### Calculated mean nearest-neighbour distance, density and formation energy for crystals of space group Pmmm

The following table gives calculated mean nearest-neighbour distance, density and formation energy for 13 crystals of space group Pmmm. The calculations used PET-MAD-S 1.6 and were carried out with UPET 0.3.1. Mean atomic masses are derived from the formulas and do not depend on the calculations.

```
crystal      mean nearest-neighbour distance (Å)  mean atomic mass (u)  density (g/cm³)  formation energy (eV/atom)
KAlAgF5                                    2.029                    34             3.73                      −3.012
YAl2InN4                                   2.213                    39             5.77                      −0.854
Pb4SeS3                                    2.997                   125             7.59                      −0.697
Zr2TiNbSi4                                 2.637                    54             5.42                      −0.459
Zr2TaNbSi4                                 2.625                    71             6.93                      −0.379
TiNbSiGe                                   2.618                    60             6.34                      −0.362
CsLaSi4                                    2.730                    64             3.70                      −0.319
AlIn3AsP3                                  2.646                    67             5.55                      −0.142
Na2In3Sn2Pb                                3.290                   104             6.63                      −0.141
ZnCu2Hg                                    2.593                    98            11.42                       0.040
Ru3Mo                                      2.677                   100            11.74                       0.092
HfTi3                                      2.892                    81             7.09                       0.095
ZnAlCuSb2                                  2.680                    80             6.29                       0.237
```

Ru3Mo shows the highest density in the set, 11.74 g/cm³, while CsLaSi4 shows the lowest, 3.70 g/cm³. A higher mean atomic mass goes, for most of the crystals, with a higher density.

The tendency does not hold for CsLaSi4 and YAl2InN4. Although the mean atomic mass of CsLaSi4 is higher (64 u compared with 39 u), its density, 3.70 g/cm³, is lower than that of YAl2InN4, 5.77 g/cm³. That CsLaSi4 is less dense than YAl2InN4 while having heavier atoms is explained by the space they occupy. Each atom of CsLaSi4 takes up 28.71 Å³, against 11.29 Å³ in YAl2InN4.